This entry gives volume per atom and density for 10 crystals of space group P6/mmm. The values come from PBE calculations in VASP 6.6.1. Unlike the other columns, the mean atomic mass is derived from the formula.

| crystal | volume per atom (Å³) | density (g/cm³) | mean atomic mass (u) |
|---|---|---|---|
| GaH3 | 11.5 | 2.62 | 18.19 |
| MgBe2Te2O | 24.3 | 3.57 | 52.25 |
| Ti2Ga3 | 25.7 | 3.94 | 60.98 |
| TaBe3Se5 | 22.0 | 5.05 | 66.98 |
| NbSiO4 | 9.6 | 5.33 | 30.83 |
| CdTe6 | 37.7 | 5.52 | 125.43 |
| Zr5C2 | 20.0 | 5.69 | 68.59 |
| HgO | 21.0 | 8.55 | 108.29 |
| TlHg3S2 | 26.9 | 8.96 | 145.04 |
| W2Cl | 17.4 | 12.80 | 134.38 |

Density ranges from 2.62 g/cm³ for GaH3 to 12.80 g/cm³ for W2Cl. Mean atomic mass and density tend to rise together. Where the mean atomic mass is higher, the density is mostly higher. Ti2Ga3 goes against this: its mean atomic mass is higher than that of NbSiO4 (60.98 u against 30.83 u), yet its density is lower (3.94 g/cm³ against 5.33 g/cm³). Ti2Ga3 is less dense than NbSiO4 although its atoms are heavier. The reason is that they take up more room: 25.7 Å³ per atom against 9.6 Å³.